The following table contains calculated formation energy and effective electron mass for 14 crystals of space group Pmm2 that contain oxygen. The calculations used r2SCAN as implemented in the unnamed code.

\begin{tabular}{lrr}
\hline
crystal & formation energy (eV/atom) & electron mass (mₑ) \\
\hline
KScZr2O6 & -3.30 & 2.689 \\
BaZr2SnO6 & -3.10 & 0.849 \\
TiSnPb2O6 & -2.05 & 0.651 \\
SrCaHf2O6 & -3.57 & 0.644 \\
TaPb2BiO6 & -1.83 & 0.573 \\
HfPbBi2O6 & -1.79 & 0.572 \\
Mg2TiSnO6 & -2.45 & 0.488 \\
Zr2SnPbO6 & -2.66 & 0.361 \\
ZrSnPb2O6 & -2.14 & 0.354 \\
HfSnPb2O6 & -2.16 & 0.347 \\
ScTaPb2O6 & -2.58 & 0.342 \\
ZrHfPb2O6 & -2.73 & 0.333 \\
Mg2ZnCdO4 & -2.11 & 0.276 \\
KLaSn2O6 & -2.37 & 0.238 \\
\hline
\end{tabular}

Of the crystals listed, HfPbBi2O6 has the highest formation energy (-1.79 eV/atom) and SrCaHf2O6 the lowest (-3.57 eV/atom). The effective electron mass does not vary in any consistent way with the formation energy among these crystals. The formation energy decreases at every step of the series TiSnPb2O6 -2.05 eV/atom, ZrSnPb2O6 -2.14 eV/atom, HfSnPb2O6 -2.16 eV/atom, where a single element moves down its group.